We calculate the minimum direct gaps of 7 crystals of space group C2. We use r2SCAN and run the calculations in GPAW 26.7.0. The table below shows the results. Mean atomic mass is a property of the formula. It is not an output of the calculations.

| crystal | minimum direct gap (eV) | mean atomic mass (u) |
|---|---|---|
| ZrSi2O6 | 6.16 | 27.0 |
| HfSi2O6 | 6.03 | 36.7 |
| TiSi2O6 | 4.89 | 22.2 |
| Lu3Y3Ta2O14 | 4.12 | 62.6 |
| ZnGe2SnO7 | 2.98 | 40.1 |
| Y2ScIn3N6 | 1.80 | 54.3 |
| TiSn3Se2S6 | 0.51 | 62.9 |

- The table shows a trend. The mean atomic mass is usually lower in crystals whose minimum direct gap is larger.
- An exception is ZrSi2O6 against TiSi2O6: ZrSi2O6 has the larger minimum direct gap of the two (6.16 eV against 4.89 eV), yet its mean atomic mass of 27.0 u is higher than that of TiSi2O6 (22.2 u).
- The series TiSi2O6 4.89 eV, ZrSi2O6 6.16 eV, HfSi2O6 6.03 eV changes one element down a group. The minimum direct gap rises at some steps and falls at others.